## Oxygen interstitials and their computed defect formation energy, gap between filled and empty levels and maximum shift of a host atom

For 11 oxygen interstitials I ran PBE calculations in the unnamed plane-wave code. The table shows the resulting defect formation energy, gap between filled and empty levels and maximum shift of a host atom.

```
crystal	crystal structure	defect	defect formation energy (eV)	gap between filled and empty levels (eV)	max. shift of a host atom (Å)
Si8Ge3Sn	Cm	O interstitial, cell of 25 atoms	-2.479	0.1	0.4
Al2Os	I4/mmm	O interstitial, −1.6% biaxial strain in the (001) plane, cell of 28 atoms	-0.910	0.4	0.4
TaAlN2O	Cc	O interstitial, cell of 41 atoms	-0.209	2.9	0.3
Cd5SeS4	R3m	O interstitial, cell of 31 atoms	0.115	0.5	0.6
Sc4AlN5	R-3m	O interstitial, cell of 41 atoms	0.835	0.1	0.4
LaHf2AgO6	Pmn2_1	O interstitial, cell of 41 atoms	1.020	2.7	0.8
HfTiPb2O6	P4mm	O interstitial, cell of 31 atoms	1.409	2.7	0.7
LiNbO3	R3c	O interstitial, cell of 41 atoms	1.702	2.9	0.7
Zn4SiGeO8	I-4	O interstitial, cell of 43 atoms	1.948	1.8	0.7
Al2O3	C2/m	O interstitial, cell of 61 atoms	2.392	3.8	0.3
CaF2	fluorite	O interstitial, cell of 25 atoms	3.376	3.4	1.7
```

I see a tendency for a higher defect formation energy to come with a larger gap between filled and empty levels, with a few entries that don't follow it. It doesn't hold for every pair. For the O interstitial in Zn4SiGeO8 I get a defect formation energy of 1.948 eV and a gap between filled and empty levels of 1.8 eV, for the O interstitial in TaAlN2O a defect formation energy of −0.209 eV and a gap between filled and empty levels of 2.9 eV, so the O interstitial in Zn4SiGeO8 has the higher defect formation energy but its gap between filled and empty levels is smaller. Averaged over the 6 crystals that contain oxygen, the gap between filled and empty levels is 2.8 eV. For the rest it is 0.9 eV. These are neutral defects. Their energies are for atoms exchanged with the pure elements.